### Density of states near the Fermi level and outward shift of the neighbours of point defects in crystals that contain tellurium

This page lists the density of states near the Fermi level and outward shift of the neighbours of 13 point defects in crystals that contain tellurium. I calculated all values with rVV10 in the unnamed code.

| crystal | crystal structure | defect | DOS within 0.4 eV of the Fermi level (states/eV per atom) | mean outward shift of neighbours (Å) |
|---|---|---|---|---|
| ZrPtTeS3 | P3m1 | Te vacancy, cell of 23 atoms | 0.4 | 0.00 |
| WMo3Te6Se2 | – | Mo vacancy (next to 2 Mo, 1 Se and 5 Te), sheet, cell of 23 atoms | 0.4 | -0.01 |
| ReMo3Te8 | Pmm2 | Mo vacancy (site 3 of 3), cell of 23 atoms | 0.6 | -0.07 |
| GaAuSb2Te5 | P3m1 | Te vacancy (site 4 of 5), cell of 35 atoms | 0.5 | -0.07 |
| Zr3TiTe7Se | P3m1 | Se-on-Te antisite (site 7 of 7), cell of 36 atoms | 0.5 | -0.13 |
| Mo4Te5Se3 | Pm | Mo-on-Te antisite (site 4 of 5), cell of 24 atoms | 0.5 | -0.10 |
| FeTe | P4/nmm | Fe vacancy, cell of 31 atoms | 0.8 | -0.04 |
| WMoTe4 | Pm | W vacancy (site 1 of 2), cell of 23 atoms | 0.5 | 0.05 |
| Hf2Te3S | C2/m | Hf vacancy (8-fold site), cell of 35 atoms | 0.3 | 0.26 |
| GaGe3BiTe6 | Cm | Te vacancy (site 1 of 6), cell of 32 atoms | 0.4 | 0.30 |
| GaGe2SbTe5 | P3m1 | Sb-on-Te antisite (next to 3 Ga), cell of 36 atoms | 0.3 | 0.15 |
| Zr3PtTe4S4 | Pm | Pt-on-Zr antisite (site 1 of 3), cell of 24 atoms | 0.3 | 0.06 |
| Hf5Te3Se7 | P3m1 | Te vacancy (site 3 of 3), cell of 44 atoms | 0.3 | 0.29 |

Of all entries, the Te vacancy in GaGe3BiTe6 has the largest outward shift of the neighbours, at 0.30 Å, and the Se-on-Te antisite in Zr3TiTe7Se has the smallest, at -0.13 Å. I see a general tendency for a larger outward shift of the neighbours to go with a lower density of states near the Fermi level. The Fe vacancy in FeTe does not fit the trend. Compared with the Se-on-Te antisite in Zr3TiTe7Se, its outward shift of the neighbours is larger (-0.04 Å against -0.13 Å), while its density of states near the Fermi level is higher (0.8 states/eV per atom against 0.5 states/eV per atom).